The numbers in this table are calculated, not measured: band gaps for 10 crystals that contain iodine, from G0W0@PBE runs in VASP. All geometries had been relaxed with PBE before this step. The mean atomic mass is not a calculated result. It follows directly from the formula.

| crystal | band gap (eV) | mean atomic mass (u) |
|---|---|---|
| LiNiIO6 (P312) | 2.4 | 32.06 |
| Na3SI (Pm-3m) | 4.2 | 45.59 |
| NaLaPI (P4/mmm) | 0.4 | 79.94 |
| Li2ICl (P4/mmm) | 6.6 | 44.06 |
| BaI2 (fluorite) | 5.5 | 130.38 |
| Li3SI (R3) | 5.1 | 35.96 |
| Cs2IBr (P4/mmm) | 5.8 | 118.16 |
| BaPbAsI (Pmm2) | 0.8 | 136.59 |
| Cs3IBr2 (P-6m2) | 6.0 | 114.24 |
| Ag3SI (R3) | 1.0 | 96.51 |

The band gap of Li2ICl is largest in the table at 6.6 eV, while that of NaLaPI is smallest at 0.4 eV. Knowing the band gap here doesn't tell you much about the mean atomic mass.